Table of bulk modulus, Poisson's ratio, shear modulus and Debye temperature for crystals of space group R3m that contain arsenic

Using UPET and PET-OMat-S, we calculated the bulk modulus, Poisson's ratio, shear modulus and Debye temperature for 14 crystals of space group R3m that contain arsenic, and the table shows the results.

```
crystal,bulk modulus (GPa),Poisson's ratio,shear modulus (GPa),elastic Debye temperature (K)
MnCdAsCl,32.37,0.39,7.81,152.35
SrAsH,32.89,0.26,18.83,253.81
GaInBiAs,40.74,0.27,22.61,200.71
AlIn3BiAs3,44.18,0.32,18.37,195.24
Al2Ga2Sb3As,49.98,0.25,30.35,277.26
CrCuAsBr,50.55,0.35,17.44,218.42
AlIn2As2P5,54.81,0.34,20.17,263.59
Ga5SbAs4,55.41,0.24,35.53,297.51
Al4CdAs4Te,59.10,0.28,31.02,305.72
In3B2As5,60.90,0.31,25.91,257.82
Al4CdAs4Se,61.74,0.27,33.71,328.84
Al3Ga4As7,62.53,0.24,39.16,341.92
Al4CdAs4S,63.49,0.27,34.61,345.61
B12AsP,183.92,0.16,163.63,1142.74
```

Crystals with a higher shear modulus tend to have a lower Poisson's ratio, though not in every case. The trend does not hold for Al4CdAs4Te and SrAsH. With 31.02 GPa against 18.83 GPa, Al4CdAs4Te is the one whose shear modulus is higher, but its Poisson's ratio is higher (0.28 against 0.26).

A further case involves Al4CdAs4S and Al2Ga2Sb3As: although Al4CdAs4S has the higher shear modulus, 34.61 GPa to the 30.35 GPa of Al2Ga2Sb3As, the Poisson's ratio of Al4CdAs4S is higher, 0.27 against 0.25. No crystal in the table exceeds the Poisson's ratio of MnCdAsCl, at 0.39, and none falls below that of B12AsP, at 0.16.